# Crystals of space group P-4m2 that contain cobalt: calculated lattice parameter a and density

Using GPAW 26.7.0 with PBEsol, I calculated the lattice parameter a and density of 10 crystals of space group P-4m2 that contain cobalt, as listed below.

| crystal | a (Å) | density (g/cm³) |
|---|---|---|
| TiCo8W3 | 4.6342 | 12.643 |
| FeCo3Ni3Pt | 3.5596 | 11.165 |
| Mg2Co3Pt3C2 | 3.9752 | 11.069 |
| MnFe3CoPd3 | 3.7003 | 9.611 |
| TiCo8Mo3 | 4.6359 | 9.525 |
| Fe2Co3Ni3 | 3.5160 | 9.046 |
| Fe4Co2SiGe | 3.9557 | 8.349 |
| Ti3NbCo8 | 4.6569 | 8.232 |
| V2CoNiSi2 | 3.8171 | 5.818 |
| Co2NCl | 2.9484 | 5.683 |

Ti3NbCo8 had the largest lattice parameter a in the table (4.6569 Å), and Co2NCl had the smallest lattice parameter a (2.9484 Å). In this table the density and the lattice parameter a showed no clear relation. Taking only the 3 crystals that contain titanium, I got a mean lattice parameter a of 4.6423 Å. The others gave a mean of 3.6389 Å. A close pair in density was MnFe3CoPd3 and TiCo8Mo3, at 9.611 g/cm³ and 9.525 g/cm³. Their lattice parameter a was not close at all: 3.7003 Å and 4.6359 Å.